This table lists the maximum gap near the Fermi level and distance to the site's neighbours of 11 lead-doped crystals that contain arsenic, calculated with PBEsol in GPAW.

| crystal | crystal structure | defect | max. gap near the Fermi level (eV) | mean distance to neighbours (Å) |
|---|---|---|---|---|
| AlGa4As5 | I-4 | Pb-doped, cell of 40 atoms | 0.32 | 2.7071 |
| AlInAsP | P3m1 | Pb-doped, cell of 36 atoms | 0.34 | 2.7388 |
| Al6As5P | P3m1 | Pb-doped, cell of 36 atoms | 0.77 | 2.7466 |
| AlIn2As3 | Imm2 | Pb-doped, cell of 30 atoms | 0.23 | 2.7446 |
| AlTlAsP | P3m1 | Pb-doped, cell of 36 atoms | 0.28 | 2.6747 |
| Al3Ga4As7 | R3m | Pb-doped, cell of 42 atoms | 0.41 | 2.7312 |
| Al2In3AsP4 | Cm | Pb-doped, cell of 30 atoms | 0.69 | 2.7007 |
| Al2SbAs | R3m | Pb-doped, cell of 28 atoms | 0.37 | 2.8389 |
| Al2AsP | R3m | Pb-doped, +0.5% biaxial strain in the (0001) plane, cell of 28 atoms | 1.13 | 2.7061 |
| Al5B2As5P2 | R3m | Pb-doped, cell of 42 atoms | 0.25 | 2.6791 |
| Al4GaSb2As3 | Imm2 | Pb-doped, cell of 30 atoms | 0.32 | 2.8090 |

Within the table, the maximum gap near the Fermi level is largest for Pb-doped Al2AsP, at 1.13 eV, and smallest for Pb-doped AlIn2As3, at 0.23 eV. No systematic connection between the distance to the site's neighbours and the maximum gap near the Fermi level is apparent in these data. Although their distance to the site's neighbours is almost equal, 2.7007 Å for Pb-doped Al2In3AsP4 and 2.7061 Å for Pb-doped Al2AsP, the maximum gap near the Fermi level differs markedly: 0.69 eV against 1.13 eV.